### Change in volume per atom and distance to the site's neighbours of point defects in crystals that contain gallium from calculation

Calculations with PBEsol in VASP supply the change in volume per atom and distance to the site's neighbours of 8 point defects in crystals that contain gallium, and the table collects the results.

| crystal | crystal structure | defect | change in volume (%) | mean distance to neighbours (Å) |
|---|---|---|---|---|
| AlGa3Sb4 | Pmm2 | Sn-doped, cell of 32 atoms | 0.0 | 2.6175 |
| AlGaInP3 | P3m1 | Cd-doped, cell of 24 atoms | -0.6 | 2.4982 |
| Ga2O3 | R-3c | 8.33% As | 11.1 | 2.4727 |
| GaIn3As4 | R3m | Si-doped, cell of 32 atoms | 0.3 | 2.4714 |
| GaInAs2 | P-4m2 | Zn-doped, cell of 32 atoms | -0.5 | 2.4540 |
| Al4Ga2As5P | P3m1 | 25% Be | -4.7 | 2.2987 |
| Ti6AlGaC2 | P4/mmm | 4.17% Mg | 0.4 | 2.0723 |
| ScAlGa2N4 | Pm | Hf-doped, cell of 32 atoms | 1.1 | 2.0452 |

Comparing the change in volume per atom with the distance to the site's neighbours across the table, we find no consistent pattern connecting them.